# Sheets that contain oxygen: band gap, electron affinity and ionisation energy

This table lists band gap, electron affinity and ionisation energy for 9 sheets that contain oxygen, all calculated with optB86b-vdW in VASP 6.6.1. All structures had already been relaxed with PBE+D3(BJ) before these calculations.

```
crystal,form,band gap (eV),electron affinity (eV),ionisation energy (eV)
SnO,3 layers,0.53,3.94,4.47
Bi2S2O,2 layers,0.65,4.55,5.18
AgNO2,3 layers,0.72,5.92,6.65
SnPbO2,4 layers,0.85,4.07,4.92
Tl2O,2 layers,1.00,3.90,4.89
MgH2O2,3 layers,3.01,1.58,4.60
ZnWO4,2 layers,3.38,4.40,7.78
LaIO,single layer,3.40,3.28,6.67
CaH2O2,2 layers,3.41,1.55,4.96
```

The largest electron affinity in the table belongs to AgNO2, at 5.92 eV, and the smallest to CaH2O2, at 1.55 eV. Crystals with a larger electron affinity mostly have a smaller band gap.

It doesn't hold for AgNO2 compared with SnO. Its electron affinity is larger (5.92 eV against 3.94 eV), yet its band gap, at 0.72 eV, is larger than that of SnO, at 0.53 eV. There's a further exception with Tl2O and ZnWO4. The electron affinity of ZnWO4 (4.40 eV) is larger than that of Tl2O (3.90 eV), and yet the band gap of ZnWO4, 3.38 eV, is larger than that of Tl2O, 1.00 eV.